# Calculated band gaps of crystals that contain chlorine

For 10 crystals that contain chlorine, the table gives band gaps. The values come from HSE06@PBE calculations run in GPAW 26.7.0. The calculations start from structures already relaxed with PBE+D3(BJ). The column of mean atomic mass is taken from the formulas alone.

| crystal | band gap (eV) | mean atomic mass (u) |
|---|---|---|
| Ga2Te2ICl (P2/m) | 2.3 | 92.8 |
| BiSbI3Cl3 (P3) | 2.9 | 102.2 |
| BeBrCl (Pban) | 6.8 | 41.5 |
| ZrHfCl8 (P2) | 5.2 | 55.3 |
| TaBiCl8 (P2) | 3.5 | 67.4 |
| TaAsCl8 (P2) | 3.4 | 53.9 |
| Na2CaH2Cl2 (P4/mmm) | 3.8 | 22.7 |
| GePbCl6 (P312) | 3.0 | 61.6 |
| Bi4BrCl3O4 (Amm2) | 3.4 | 90.5 |
| Si2GePb3Cl18 (R32) | 3.2 | 57.9 |

Crystals with a larger band gap mostly have a lower mean atomic mass. TaBiCl8 and Si2GePb3Cl18 go against this: TaBiCl8 has the larger band gap of the two (3.5 eV against 3.2 eV), yet its mean atomic mass is higher, 67.4 u against 57.9 u.